Crystals that contain oxygen: calculated densities

Calculated values of the densities for 8 crystals that contain oxygen are summarized below. The calculations used PBEsol+D3(BJ) as implemented in the unnamed plane-wave code. The mean atomic mass is given for reference and follows from the formula, not from the calculations.

| crystal | density (g/cm³) | mean atomic mass (u) |
|---|---|---|
| CaTiO3 (Pnma) | 4.2 | 27.19 |
| SiO2 (I4_122) | 2.3 | 20.03 |
| SiO2 (P3_221) | 2.7 | 20.03 |
| BaZrO3 (cubic perovskite) | 6.4 | 55.31 |
| BaTiO3 (R3m) | 6.3 | 46.64 |
| SnO2 (rutile) | 6.9 | 50.24 |
| SnO2 (R-3m) | 6.8 | 50.24 |
| KTaO3 (cubic perovskite) | 7.1 | 53.61 |

In general, the mean atomic mass is higher where the density is higher, with some exceptions. SnO2 (rutile) runs against this trend. Its density is higher than that of BaZrO3 (6.9 g/cm³ against 6.4 g/cm³), yet its mean atomic mass is lower (50.24 u against 55.31 u). Density is the mean atomic mass divided by the volume per atom. Compared with SnO2 (rutile), BaZrO3 has the heavier atoms but also the larger volume per atom, 14.4 Å³ against 12.0 Å³. The larger volume is what makes BaZrO3 the less dense crystal. Of all entries, KTaO3 shows the highest density and SiO2 (I4_122) the lowest, at 7.1 g/cm³ and 2.3 g/cm³ respectively.